**Calculated density, maximum atomic spin moment and volume per atom of crystals that contain tellurium**

For 6 crystals that contain tellurium, the table gives the density, maximum atomic spin moment and volume per atom. The calculations used r2SCAN as implemented in VASP.

| crystal | structure | density (g/cm³) | max. spin moment of an atom (μB) | volume per atom (Å³) |
|---|---|---|---|---|
| MgMn3Te4 | P-43m | 4.431 | 4.46 | 32.77 |
| MnCrTe2 | P4/mmm | 6.170 | 4.46 | 24.36 |
| Mn3ZnTe4 | P-43m | 4.900 | 4.45 | 31.37 |
| Fe3TeO6 | R3 | 5.779 | 3.93 | 11.24 |
| Fe6TeSe5 | R32 | 6.447 | 3.21 | 18.41 |
| TiZnCu2Te4 | Aem2 | 5.648 | 0.27 | 27.59 |

The highest density in the table is that of Fe6TeSe5, 6.447 g/cm³. The lowest is that of MgMn3Te4, 4.431 g/cm³. The volume per atom tends to be smaller in crystals whose density is higher.

For MnCrTe2 and Fe3TeO6 the order is not as expected. MnCrTe2 has a higher density (6.170 g/cm³ against 5.779 g/cm³) and a larger volume per atom (24.36 Å³ against 11.24 Å³). MnCrTe2 is denser than Fe3TeO6 despite its larger volume per atom, because its atoms are heavier on average, at 91 u against 39 u. Crystals that contain manganese (3 of them) have a mean density of 5.167 g/cm³, compared with 5.958 g/cm³ for the others.